Here are defect formation energy, outward shift of the neighbours and maximum shift of a host atom of 8 aluminium vacancies. Every number comes from a PET-OMat-S calculation in UPET.

```
crystal,crystal structure,defect,defect formation energy (eV),mean outward shift of neighbours (Å),max. shift of a host atom (Å)
ZrAl2,P6_3/mmc,"Al vacancy (site 2 of 2), cell of 35 atoms",1.774,-0.2,0.161
Al4Ga2Sb5As,P3m1,"Al vacancy (site 2 of 4), cell of 35 atoms",2.131,-0.3,0.323
Al2GaSb3,Cm,"Al vacancy (site 1 of 3), cell of 35 atoms",2.219,-0.3,0.297
AlInSbAs,P3m1,"Al vacancy (next to 4 As), cell of 35 atoms",3.104,0.1,0.245
AlGaIn2As4,Pmm2,"Al vacancy, cell of 31 atoms",3.355,-0.3,0.286
Nb3Al,Pm-3n,"Al vacancy, cell of 31 atoms",3.585,0.0,0.035
Al5As4P,I-4,"Al vacancy (next to 4 As), cell of 29 atoms",4.148,-0.1,0.135
Al5GaP6,P3m1,"Al vacancy (site 3 of 5), cell of 35 atoms",4.924,-0.1,0.143
```

Sorting by outward shift of the neighbours roughly reverses the order by maximum shift of a host atom, with a larger outward shift of the neighbours usually meaning a smaller maximum shift of a host atom. The tendency breaks for the Al vacancy in AlInSbAs and the Al vacancy in Al5As4P. Although the outward shift of the neighbours of the Al vacancy in AlInSbAs (0.1 Å) is larger than that of the Al vacancy in Al5As4P (-0.1 Å), the maximum shift of a host atom of the Al vacancy in AlInSbAs (0.245 Å) is larger than that of the Al vacancy in Al5As4P (0.135 Å). 4 of the crystals contain gallium. Their mean outward shift of the neighbours is -0.2 Å, compared with -0.1 Å for the rest. The energies are for neutral defects, and atoms added or removed are exchanged with the pure elements.